Calculations with PBEsol+D3(BJ) in PySCF 2.15.1 supplied the effective hole mass, band gap and effective electron mass shown for the 6 crystals that contain sulfur in this table. Before these calculations, each structure was relaxed with PBE+D3(BJ).

| crystal | hole mass (mₑ) | band gap (eV) | electron mass (mₑ) |
|---|---|---|---|
| In4SeS3 (P3m1) | 0.18 | 0.5 | 0.10 |
| As4Se3S3 (Cm) | 0.34 | 0.7 | 0.26 |
| SnS2 (CdI2 type) | 0.44 | 1.0 | 0.36 |
| Al4SeS3 (P3m1) | 0.53 | 1.1 | 0.50 |
| SnSeS (P3m1) | 0.63 | 0.6 | 0.30 |
| LiS2ClO2 (Imm2) | 1.46 | 1.8 | 2.15 |

Sorting the table by effective electron mass shows the band gap changing in the same direction in most cases, if not in all. Not every pair follows it, however. For SnSeS the effective electron mass is 0.30 mₑ and for As4Se3S3 it is 0.26 mₑ, so SnSeS has the larger effective electron mass, but its band gap of 0.6 eV is smaller than the 0.7 eV found for As4Se3S3. The largest effective electron mass in the set belongs to LiS2ClO2 (2.15 mₑ), and the smallest belongs to In4SeS3 (0.10 mₑ).